Here are 8 crystals of space group Pmc2_1 that contain silicon with their volume per atom and lattice parameter c, calculated with PBEsol using Quantum ESPRESSO. Keep in mind that the mean atomic mass comes from the formula, not from the calculations.

| crystal | mean atomic mass (u) | volume per atom (Å³) | c (Å) |
|---|---|---|---|
| HfSiC2 | 57.6 | 12.5 | 4.84 |
| NiPdSi2 | 55.3 | 13.2 | 5.35 |
| ZrIrSi2 | 84.9 | 15.8 | 5.85 |
| TiCo2MoSi2 | 53.0 | 12.4 | 6.02 |
| TiRu2MoSi2 | 67.0 | 13.9 | 6.03 |
| ZrVSi2 | 49.6 | 15.2 | 6.55 |
| ZrTaSi2 | 82.1 | 16.0 | 6.68 |
| ZrNbSi2 | 60.1 | 16.1 | 6.71 |

In terms of lattice parameter c, the range runs from 4.84 Å for HfSiC2 up to 6.71 Å for ZrNbSi2. Where the lattice parameter c is larger, the volume per atom tends to be larger too. TiCo2MoSi2 and NiPdSi2 go the other way. The lattice parameter c is 6.02 Å for TiCo2MoSi2 and 5.35 Å for NiPdSi2, so larger for TiCo2MoSi2, but the volume per atom of TiCo2MoSi2 is smaller, 12.4 Å³ against 13.2 Å³. Comparing TiRu2MoSi2 with ZrIrSi2 also breaks the pattern. With 6.03 Å, TiRu2MoSi2 has the larger lattice parameter c of the two (against 5.85 Å for ZrIrSi2), while its volume per atom of 13.9 Å³ is smaller than the 15.8 Å³ of ZrIrSi2. On average, the lattice parameter c is 6.45 Å for the 4 crystals that contain zirconium and 5.56 Å for the others.